Computed Fermi velocity and density across crystals of space group F-43m

Runs with PBE in VASP give the Fermi velocity and density of 8 crystals of space group F-43m shown below. The mean atomic mass is not a calculated result. It follows from the formula.

| crystal | mean Fermi velocity (×10⁵ m/s) | mean atomic mass (u) | density (g/cm³) |
|---|---|---|---|
| GdCdHgPt | 6.615 | 166.33 | 12.63 |
| AgAu2Pd | 9.003 | 152.06 | 14.61 |
| ZrHfAlFe | 1.867 | 88.14 | 8.63 |
| ZnNiCuPd | 6.973 | 73.51 | 9.42 |
| LiInCdNi | 8.646 | 73.22 | 7.43 |
| CaLiAlAu | 5.141 | 67.74 | 5.94 |
| Zn2AlAg | 12.398 | 66.40 | 6.74 |
| Li2InPd | 8.695 | 58.78 | 5.93 |

At the top in density stands AgAu2Pd with 14.61 g/cm³, at the bottom Li2InPd with 5.93 g/cm³. As a rule, where the density is higher, the mean atomic mass is higher too. Exceptions exist, among them AgAu2Pd and GdCdHgPt. The density of AgAu2Pd is higher (14.61 g/cm³ versus 12.63 g/cm³), while its mean atomic mass is lower (152.06 u versus 166.33 u). Although its atoms are heavier, GdCdHgPt is the less dense crystal. The reason is space: the volume per atom of GdCdHgPt is 21.87 Å³, while that of AgAu2Pd is 17.28 Å³. Since density equals mean atomic mass divided by volume per atom, this outweighs the heavier atoms. The mean density is 6.43 g/cm³ for the 3 crystals that contain lithium and 10.41 g/cm³ for all others. Calculations with PBE usually overestimate volumes slightly. The densities are then slightly too low.